**Computed transverse speed of sound, Poisson's ratio and band gap for selected crystals that contain cadmium**

Using SIESTA with revPBE, the transverse speed of sound, Poisson's ratio and band gap were calculated for each of 7 crystals that contain cadmium, and the table records the results.

| crystal | structure | transverse speed of sound (km/s) | Poisson's ratio | band gap (eV) |
|---|---|---|---|---|
| CdPbSe2 | R-3m | 1.729 | 0.308 | 0.635 |
| CdAu | WC type | 1.285 | 0.384 | 0.000 |
| CdPd | WC type | 1.551 | 0.378 | 0.000 |
| MgCdSeS | Pmm2 | 2.103 | 0.337 | 1.661 |
| CdAg | WC type | 1.587 | 0.351 | 0.000 |
| CaCdSeS | Pmm2 | 1.538 | 0.400 | 1.829 |
| CdPbTe2 | R-3m | 1.565 | 0.304 | 0.000 |

Crystals with a higher transverse speed of sound mostly had a lower Poisson's ratio, though the tendency was not strict. For MgCdSeS compared with CdPbTe2, the tendency was reversed. The transverse speed of sound was 2.103 km/s against 1.565 km/s, while the Poisson's ratio was 0.337 against 0.304, so MgCdSeS had the higher transverse speed of sound and still the higher Poisson's ratio. Taking only the 3 crystals that contain selenium, we obtained a mean transverse speed of sound of 1.790 km/s, compared with 1.497 km/s for all others. The highest transverse speed of sound in the table belonged to MgCdSeS, at 2.103 km/s, while CdAu had the lowest transverse speed of sound, at 1.285 km/s. For CaCdSeS and CdPbTe2, the transverse speed of sound hardly differed (1.538 km/s against 1.565 km/s), yet the Poisson's ratio was 0.400 for the first and 0.304 for the second.